This page collects calculated degree of spin polarisation near the Fermi level, volume per atom and formation energy for 12 crystals that contain manganese. The calculations were carried out in VASP at the PBEsol level.

<table>
<tr><th>crystal</th><th>structure</th><th>degree of spin polarisation (%)</th><th>volume per atom (Å³)</th><th>formation energy (eV/atom)</th></tr>
<tr><td>MnCoAs4</td><td>P2/m</td><td>59.1</td><td>14.996</td><td>−0.327</td></tr>
<tr><td>MnFe4</td><td>I4/mmm</td><td>44.4</td><td>10.774</td><td>0.034</td></tr>
<tr><td>MnCdBi2</td><td>P4/nmm</td><td>37.9</td><td>23.744</td><td>0.262</td></tr>
<tr><td>MnFeSn4</td><td>I422</td><td>36.2</td><td>18.411</td><td>−0.065</td></tr>
<tr><td>Mn4Al5Ni</td><td>P4/mmm</td><td>32.5</td><td>12.504</td><td>−0.333</td></tr>
<tr><td>MnCoCu5Pd</td><td>Pmm2</td><td>32.2</td><td>11.880</td><td>0.061</td></tr>
<tr><td>ScMnO3</td><td>P6_3/mmc</td><td>29.5</td><td>10.915</td><td>−2.658</td></tr>
<tr><td>Mn2Ni2N</td><td>Cmmm</td><td>24.1</td><td>10.198</td><td>−0.197</td></tr>
<tr><td>MnFeGe4</td><td>I422</td><td>23.6</td><td>13.905</td><td>−0.153</td></tr>
<tr><td>MnFe3NiPd</td><td>Pm</td><td>11.4</td><td>11.576</td><td>0.107</td></tr>
<tr><td>MnPd7</td><td>Cmmm</td><td>9.1</td><td>14.422</td><td>−0.096</td></tr>
<tr><td>Mn3Ni3Sn2</td><td>P4mm</td><td>8.5</td><td>13.242</td><td>−0.040</td></tr>
</table>

Among the listed crystals, the degree of spin polarisation near the Fermi level is highest for MnCoAs4, at 59.1 %, and lowest for Mn3Ni3Sn2, at 8.5 %. Between volume per atom and degree of spin polarisation near the Fermi level, no clear connection can be made out for these crystals. The mean degree of spin polarisation near the Fermi level is 17.6 % for the 3 crystals that contain palladium and 32.9 % for all others.